Computed formation energy and mean nearest-neighbour distance for a set of crystals that contain aluminium

For 10 crystals that contain aluminium, the formation energy and mean nearest-neighbour distance given below were obtained from SevenNet-0+D3(BJ) calculations performed with SevenNet. The mean atomic mass listed in the table follows from the composition and requires no calculation.

| crystal | structure | formation energy (eV/atom) | mean nearest-neighbour distance (Å) | mean atomic mass (u) |
|---|---|---|---|---|
| Al2Ga2SbAs3 | R3m | −0.2827 | 2.4657 | 67.5 |
| AlIn2PN2 | Cm | −0.2259 | 2.0789 | 52.6 |
| AlGa2Tl3TeSe5 | Cm | −0.3820 | 2.5214 | 108.5 |
| Sc6AlN7 | Immm | −1.9892 | 2.1746 | 28.2 |
| AlGaSbP | I2_12_12_1 | −0.2477 | 2.4386 | 62.4 |
| Al2SiGeO7 | Cm | −2.6378 | 1.7089 | 24.2 |
| Al4C3 | R-3m | −0.1496 | 1.9607 | 20.6 |
| ZrAl2PbO6 | R32 | −2.6552 | 1.9738 | 44.8 |
| Al2GaInO6 | R3 | −2.4298 | 1.9136 | 33.5 |
| AlGa2Sb3 | C222_1 | −0.0920 | 2.6577 | 88.6 |

Crystals with a higher mean atomic mass tend to have a larger mean nearest-neighbour distance as well. An exception is ZrAl2PbO6: its mean atomic mass (44.8 u) is higher than that of Sc6AlN7 (28.2 u), yet its mean nearest-neighbour distance (1.9738 Å) is smaller than that of Sc6AlN7 (2.1746 Å). The mean nearest-neighbour distance ranges from 1.7089 Å for Al2SiGeO7 to 2.6577 Å for AlGa2Sb3.